**Crystals that contain indium: density and mean nearest-neighbour distance**

For 10 crystals that contain indium, the table gives the density and mean nearest-neighbour distance as obtained from PBEsol calculations carried out with VASP. The mean atomic mass in the table is not a result of the calculations but follows directly from the chemical formula.

| crystal | structure | mean atomic mass (u) | density (g/cm³) | mean nearest-neighbour distance (Å) |
|---|---|---|---|---|
| In2Ag3Au | P-6m2 | 125 | 11.22 | 2.7649 |
| In5Ag9 | P3m1 | 110 | 9.33 | 2.9069 |
| EuInCdPd | F-43m | 121 | 9.32 | 3.0404 |
| Pr2InGe2 | P4/mbm | 108 | 7.67 | 2.7978 |
| In2CdO4 | Imma | 58 | 6.96 | 2.1213 |
| GaIn3N4 | P-43m | 59 | 6.79 | 2.0410 |
| In4Bi3Sb | P-43m | 151 | 6.76 | 2.8680 |
| InP | NiAs type | 73 | 5.85 | 2.7465 |
| GaInSe3 | P6_3/mmc | 84 | 5.69 | 2.5818 |
| AlGa2InP2N2 | Pm | 46 | 4.73 | 2.0709 |

On the whole, the mean nearest-neighbour distance is larger where the mean atomic mass is higher. An exception is found in In2Ag3Au and In5Ag9, where the crystal with the higher mean atomic mass, In2Ag3Au (125 u against 110 u), has the smaller mean nearest-neighbour distance, 2.7649 Å against 2.9069 Å. The mean nearest-neighbour distance ranges from 2.0410 Å for GaIn3N4 to 3.0404 Å for EuInCdPd.